Calculations with SevenNet-0 in SevenNet supplied the volume per atom and minimum optical phonon frequency shown here for 13 crystals that contain nickel.

```
crystal       structure  volume per atom (Å³)  min. optical phonon at Γ (cm⁻¹)
Fe2Co3Ni3          Pmmm                  11.0                            119.1
TiNi3        Cu3Au type                  11.7                            165.9
Al3CoNi3Pt           Pm                  12.2                             72.3
Al2NiCu              Cm                  12.8                            111.7
CoNi2          fluorite                  13.0                            179.3
NiIrSiGe           P4mm                  13.8                             57.5
Al3NiCu            P3m1                  14.4                            109.6
Al8NiCu3             C2                  14.7                             40.6
Al6CoNi2          P-3m1                  14.9                            101.8
Ni3Ag2PdSn2          Pm                  15.6                             64.7
Ni2BiSb           P-6m2                  18.6                             81.5
NiCu2Te3          P-6m2                  24.8                           -104.1
NiHgPb4            I422                  26.1                            -41.1
```

Crystals with a higher minimum optical phonon frequency mostly have a smaller volume per atom, though there are exceptions. Al3NiCu and Al3CoNi3Pt run against this tendency: Al3NiCu has the higher minimum optical phonon frequency of the two (109.6 cm⁻¹ against 72.3 cm⁻¹), yet its volume per atom is larger (14.4 Å³ against 12.2 Å³). The comparison of Al6CoNi2 with NiIrSiGe runs against the tendency too: minimum optical phonon frequency is 101.8 cm⁻¹ for Al6CoNi2 and 57.5 cm⁻¹ for NiIrSiGe, so Al6CoNi2 has the higher minimum optical phonon frequency, but volume per atom is 14.9 Å³ for Al6CoNi2 and 13.8 Å³ for NiIrSiGe, which makes it larger for Al6CoNi2. Of the entries, 4 contain cobalt. Their mean volume per atom is 12.8 Å³, against 16.9 Å³ for the remainder. In this table, a negative frequency stands for an imaginary one. Any such value shows the structure to be unstable as given.